For 12 films that contain antimony, the ionisation energy, electron affinity and band gap were calculated with HSE06+D3(BJ) using VASP, and the results are collected in the following table. Before these calculations, the structures were relaxed with a different method, PBEsol.

| crystal | crystal structure | film | ionisation energy (eV) | electron affinity (eV) | band gap (eV) |
|---|---|---|---|---|---|
| AlGaSbP(11-20) | P3m1 | 4.1 Å | 5.888 | 3.62 | 2.3 |
| AlB2Sb2As(11-20) | P3m1 | 3.8 Å | 5.591 | 3.78 | 1.8 |
| Al5Sb2P3(100) | I-4m2 | 4.1 Å | 5.413 | 3.49 | 1.9 |
| GaInSbP(11-20) | P3m1 | 8.4 Å | 5.339 | 3.61 | 1.7 |
| AlSb(110) | zinc blende | 10.9 Å | 5.275 | 4.18 | 1.1 |
| GaInSb2(100) | Pmn2_1 | 6.7 Å | 5.269 | 4.18 | 1.1 |
| InSb(10-10) | wurtzite | 4.0 Å | 5.213 | 3.40 | 1.8 |
| AlGa2InSb4(11-20) | P3m1 | 11.0 Å | 5.114 | 3.71 | 1.4 |
| In3SbP2(100) | I-4m2 | 8.6 Å | 5.080 | 3.67 | 1.4 |
| Al2Ga3Sb5(100) | Imm2 | 8.7 Å | 5.057 | 3.85 | 1.2 |
| In3Sb2P(010) | Imm2 | 20.1 Å | 4.915 | 4.04 | 0.9 |
| KCdSb(100) | P4/nmm | 11.9 Å | 3.657 | 2.87 | 0.8 |

The band gap ranges from 0.8 eV for KCdSb(100) to 2.3 eV for AlGaSbP(11-20). Sorting the crystals by ionisation energy reveals a general tendency for the band gap to be larger where the ionisation energy is higher. Comparing AlSb(110) with AlGa2InSb4(11-20) shows a departure from the tendency: AlSb(110) has the higher ionisation energy (5.275 eV versus 5.114 eV) but the smaller band gap (1.1 eV versus 1.4 eV). AlSb(110) and InSb(10-10) have almost the same ionisation energy, 5.275 eV and 5.213 eV, yet their values of the band gap differ clearly, at 1.1 eV and 1.8 eV.